Each row holds one of 13 films with (010) faces that contain arsenic. The columns give ionisation energy, mean nearest-neighbour distance and minimum direct gap. The values come from calculations with PBEsol in GPAW 26.7.0.

| crystal | crystal structure | film | ionisation energy (eV) | mean nearest-neighbour distance (Å) | minimum direct gap (eV) |
|---|---|---|---|---|---|
| Al4As3P(010) | Cm | 7.9 Å | 5.61 | 2.3907 | 1.6 |
| Al3As2P(010) | Imm2 | 11.9 Å | 5.45 | 2.3936 | 1.5 |
| Al2In3As2P3(010) | Cm | 6.1 Å | 5.27 | 2.4298 | 0.7 |
| Al4GaAs5(010) | Imm2 | 10.1 Å | 5.24 | 2.4457 | 1.4 |
| AlGa4As5(010) | Cm | 8.1 Å | 5.08 | 2.4470 | 1.2 |
| AlGa2As3(010) | Imm2 | 12.1 Å | 5.12 | 2.4478 | 1.3 |
| Ga3InAs4(010) | Cm | 8.2 Å | 5.18 | 2.4634 | 1.3 |
| Ga5InAs6(010) | Cm | 12.2 Å | 4.94 | 2.4648 | 0.9 |
| Ga3SbAs2(010) | Imm2 | 12.3 Å | 4.60 | 2.4930 | 0.7 |
| In4AsP3(010) | Cm | 4.2 Å | 5.52 | 2.4938 | 1.9 |
| In6AsP5(010) | Cm | 18.8 Å | 5.09 | 2.5372 | 0.8 |
| Al2In3SbAs4(010) | Cm | 6.4 Å | 5.06 | 2.5448 | 0.6 |
| CdAs(010) | – | 8 Å, As at the surface | 4.63 | 2.5508 | 0.7 |

Of the crystals in the table, Al4As3P(010) has the highest ionisation energy, at 5.61 eV. The lowest ionisation energy belongs to Ga3SbAs2(010), at 4.60 eV. The minimum direct gap and the ionisation energy tend to rise together in this table. Compare AlGa4As5(010) with Al2In3As2P3(010). The minimum direct gap of AlGa4As5(010) is larger: 1.2 eV against 0.7 eV. The ionisation energy of AlGa4As5(010) is lower: 5.08 eV against 5.27 eV.